The table lists the net spin moment per atom and maximum atomic orbital moment of 7 crystals that contain tin. The values were calculated with optB86b-vdW+SOC in VASP 6.6.1. Structure relaxation was done earlier, with r2SCAN. Unlike the other values, the mean atomic mass follows directly from the formula.

| crystal | mean atomic mass (u) | net moment per atom (μB) | max. orbital moment of an atom (μB) |
|---|---|---|---|
| MnPd2Sn (Heusler) | 96.62 | 1.03 | 0.014 |
| MnAu2Sn (Heusler) | 141.90 | 1.04 | 0.014 |
| MnAg2Sn (Heusler) | 97.35 | 1.04 | 0.016 |
| MnPt2Sn (Heusler) | 140.95 | 1.01 | 0.020 |
| VSnO4 (P-42_1m) | 38.94 | 0.17 | 0.026 |
| VSnO4 (Cmmm) | 38.94 | 0.17 | 0.031 |
| AlFe6SnC2 (Fm-3m) | 50.48 | 0.53 | 0.081 |

The table holds 4 crystals that contain manganese. The mean maximum atomic orbital moment is 0.016 μB for these and 0.046 μB for the rest. Most crystals with a larger net spin moment per atom show a smaller maximum atomic orbital moment. MnAg2Sn goes against this tendency when set beside MnPd2Sn. Its net spin moment per atom is larger (1.04 μB against 1.03 μB). Its maximum atomic orbital moment is larger (0.016 μB against 0.014 μB).